For 7 crystals of space group P4/nmm that contain tellurium, band gaps were calculated with r2SCAN using GPAW. The results are given below. Structures used here come from an earlier relaxation with PBEsol. The column for mean atomic mass is computed from the formula alone.

| crystal | band gap (eV) | mean atomic mass (u) |
|---|---|---|
| HfGeTe | 0.000 | 126.2 |
| LaSbTe | 0.000 | 129.4 |
| BaAuTeF | 0.875 | 120.2 |
| BaCuTeF | 1.177 | 86.9 |
| CaAgTeF | 1.956 | 73.6 |
| BaAgTeF | 2.180 | 97.9 |
| BaLiTeF | 3.082 | 72.7 |

Replacing one element by the next member of its group does not shift the band gap consistently: BaCuTeF 1.177 eV, BaAgTeF 2.180 eV, BaAuTeF 0.875 eV. Crystals with a higher mean atomic mass tend to have a smaller band gap. The tendency does not hold for BaAgTeF compared with BaCuTeF. With mean atomic mass values of 97.9 u and 86.9 u, their band gaps are 2.180 eV and 1.177 eV, so the band gap of BaAgTeF is larger. Of the crystals listed, 4 contain barium. Their mean band gap is 1.829 eV, against 0.652 eV for the others.